## Calculated density, shear modulus and volume per atom for crystals of space group Cm

Using SevenNet with SevenNet-l3i5, we obtained the density, shear modulus and volume per atom of 12 crystals of space group Cm, listed in the table below.

```
crystal	density (g/cm³)	shear modulus (GPa)	volume per atom (Å³)
Sc4Al3GaIn2N10	5.4	88	10.8
AlGaIn6N8	6.3	60	14.7
TaReAs3	10.9	35	18.0
Ga5Sb2PN2	5.6	12	19.3
Al3Ga2InP6	3.3	39	21.6
Al6Sb3AsP2	3.6	26	25.8
Al2Ga2InSbAs4	4.6	26	26.2
Ga5InSb3As2P	5.2	24	26.8
AlGaIn4As6	5.0	25	27.6
GaIn5As5P	5.2	25	28.1
Al3Ga2InSb6	4.7	17	31.1
Mg2Cd3Te4Se	4.7	12	34.1
```

The 3 crystals that contain nitrogen have a mean shear modulus of 53 GPa, the others one of 25 GPa. The volume per atom and the shear modulus tend to move in opposite directions. Where the volume per atom is larger, the shear modulus is mostly lower. AlGaIn4As6 and Ga5Sb2PN2 go against this tendency. AlGaIn4As6 has the larger volume per atom (27.6 Å³ against 19.3 Å³), yet its shear modulus, 25 GPa, is higher than that of Ga5Sb2PN2, 12 GPa.